# Values of band gaps in crystals that contain zinc

The table lists the band gaps of 7 crystals that contain zinc, calculated with PBE+D3(BJ) in CP2K 2026.2. The crystal structures were relaxed beforehand with PBE. Mean atomic masses in the table follow from the formulas and are not outputs of the calculations.

\begin{tabular}{lrr}
\hline
crystal & band gap (eV) & mean atomic mass (u) \\
\hline
ZnS (zinc blende) & 1.969 & 49 \\
SrZnNF (P4/nmm) & 1.199 & 47 \\
Mg3ZnO4 (Pmmm) & 2.679 & 25 \\
ZnGeO3 (C2/c) & 2.090 & 37 \\
Cu2ZnSnSe4 (I-4) & 0.000 & 78 \\
ZnAl2O4 (spinel) & 3.839 & 26 \\
CeZnCu (Imm2) & 0.000 & 90 \\
\hline
\end{tabular}

The mean band gap is 2.869 eV for the 3 crystals that contain oxygen and 0.792 eV for all other crystals in the table. Where the band gap is larger, the mean atomic mass is usually lower. One departure from the trend concerns ZnS and SrZnNF. The band gap is 1.969 eV for ZnS and 1.199 eV for SrZnNF, while the mean atomic mass is 49 u and 47 u respectively, so the mean atomic mass of ZnS is higher.